**Table of mean nearest-neighbour distance and surface energy for a set of films that contain cobalt**

Calculations with MACE-MPA-0 in MACE 0.3.16 have now been completed for 17 films that contain cobalt, and the table presents the resulting mean nearest-neighbour distance and surface energy.

```
crystal         crystal structure    film  mean nearest-neighbour distance (Å)  surface energy (J/m²)
CoAgO2(11-20)            P6_3/mmc   4.3 Å                                1.904                   0.86
Co2P(010)                    Pnma   6.9 Å                                2.192                   2.02
CoNiSiGe(010)              Pmc2_1   5.9 Å                                2.245                   1.93
CoNiSi4(101)               P4/mmm  12.3 Å                                2.304                   1.34
VCo2NiSi2(010)             P2_1/m   5.3 Å                                2.305                   2.35
CoNiSi2(100)                 P2_1   4.4 Å                                2.308                   1.38
CoAs(001)                    Pnma  11.7 Å                                2.319                   1.11
CoPtSi4(11-20)               R-3m   3.9 Å                                2.328                   1.35
Co5Si3Ge2(101)             P4/mmm  10.8 Å                                2.329                   1.13
CoAuGe2(100)               Pmn2_1   3.6 Å                                2.349                   0.72
ScVMnCo(110)                 P4mm   4.1 Å                                2.382                   1.60
Fe2Co3(001)                I4/mmm  21.2 Å                                2.433                   2.50
Al2CoCu(100)               Pmn2_1   6.2 Å                                2.441                   1.40
LaCo2Ge2(101)              I4/mmm  11.4 Å                                2.448                   1.32
Co2Rh(010)                   Immm   7.2 Å                                2.458                   2.33
Co3Cu(111)             Cu3Au type   6.1 Å                                2.474                   1.86
CoRh(10-10)             NiAs type   4.6 Å                                2.497                   1.90
```

Among all entries, the mean nearest-neighbour distance is largest for CoRh(10-10), with 2.497 Å, and smallest for CoAgO2(11-20), with 1.904 Å. A comparison of surface energy and mean nearest-neighbour distance across the table reveals no clear trend.